The following table collects the calculated formation energy and band gap of 10 crystals of space group Pnma that contain oxygen. The calculations were carried out in SIESTA at the PBEsol level. The column of mean atomic masses does not derive from the calculations. It follows from the composition given by the formula.

```
crystal  mean atomic mass (u)  formation energy (eV/atom)  band gap (eV)
MgSiO3                     20                       −2.80            5.7
MgHfO3                     50                       −3.28            4.5
ZrO2                       41                       −3.38            4.2
Al2O3                      20                       −2.83            3.2
Sr2WO5                     55                       −2.94            2.8
Ba2WO5                     67                       −2.93            2.7
NaTaO3                     50                       −2.79            2.5
MgSnO3                     38                       −2.08            2.1
VO2                        28                       −2.46            0.0
VOF                        29                       −2.61            0.0
```

The mean band gap is 4.1 eV over the 3 crystals that contain magnesium and 2.2 eV over the remaining ones. The band gap and the formation energy tend to move in opposite directions across the table. Of MgSiO3 and Sr2WO5, it is MgSiO3 that has the larger band gap (5.7 eV, against 2.8 eV for Sr2WO5). Its formation energy, however, is higher: −2.80 eV/atom against −2.94 eV/atom.